Calculations with PBE in the unnamed code gave the formation energies listed here. The table holds 6 crystals that contain oxygen. The mean atomic mass is not a calculated result. It follows from the formula.

```
crystal	formation energy (eV/atom)	mean atomic mass (u)
SbO2 (C2/c)	-1.307	51.25
BaO (CsCl type)	-2.196	76.66
CaO (CsCl type)	-2.455	28.04
BaO (zinc blende)	-2.483	76.66
ZrO2 (cotunnite)	-3.304	41.07
HfO2 (cotunnite)	-3.323	70.16
```

Sorting by mean atomic mass gives no clear order in formation energy. The two look unrelated in this set. The highest formation energy in the table belongs to SbO2. The lowest belongs to HfO2.